**The surface energy and mean nearest-neighbour distance of films that contain indium**

Using SevenNet 0.13.0 and SevenNet-l3i5, we obtained the surface energy and mean nearest-neighbour distance of 13 films that contain indium, listed in the table that follows.

| crystal | crystal structure | film | surface energy (J/m²) | mean nearest-neighbour distance (Å) |
|---|---|---|---|---|
| InSn(010) | C2/m | 4.9 Å | 0.30 | 3.178 |
| Li3In(110) | Fm-3m | 9.4 Å | 0.48 | 2.823 |
| In3SbAsP(11-20) | P3m1 | 6.5 Å | 0.39 | 2.667 |
| AlIn2SbAs2(100) | Imm2 | 6.5 Å | 0.44 | 2.621 |
| GaIn2SbAs2(11-20) | P3m1 | 6.6 Å | 0.43 | 2.594 |
| InTlP2(11-20) | R3m | 6.4 Å | 0.45 | 2.580 |
| AlIn2As3(100) | I-4m2 | 8.4 Å | 0.49 | 2.576 |
| InP(110) | zinc blende | 12.6 Å | 0.57 | 2.562 |
| YScInN3(11-20) | P3m1 | 6.7 Å | 1.69 | 2.162 |
| LuInO3(0001) | R-3 | 9.8 Å | 1.42 | 2.118 |
| LiInO2(110) | I4_1/amd | 7.7 Å | 1.35 | 2.059 |
| ScGaIn2O6(11-20) | P-6m2 | 3.4 Å | 0.80 | 1.972 |
| Al2GaInN4(100) | I-4 | 4.6 Å | 1.95 | 1.819 |

At the top end of the surface energy values sits Al2GaInN4(100) with 1.95 J/m². At the bottom end is InSn(010) with 0.30 J/m². As a rule, though not a strict one, the mean nearest-neighbour distance decreases as the surface energy increases. Li3In(110) and GaIn2SbAs2(11-20) run against this pattern. Li3In(110) has the higher surface energy (0.48 J/m² vs. 0.43 J/m²), and still its mean nearest-neighbour distance, 2.823 Å, is larger than the 2.594 Å found for GaIn2SbAs2(11-20). The tendency also fails for YScInN3(11-20) compared with ScGaIn2O6(11-20). The surface energy of YScInN3(11-20) is higher (1.69 J/m² against 0.80 J/m²), and yet its mean nearest-neighbour distance is larger than that of ScGaIn2O6(11-20) (2.162 Å against 1.972 Å). Splitting the table, we find a mean surface energy of 0.44 J/m² for the 4 crystals that contain arsenic and of 1.00 J/m² for all others.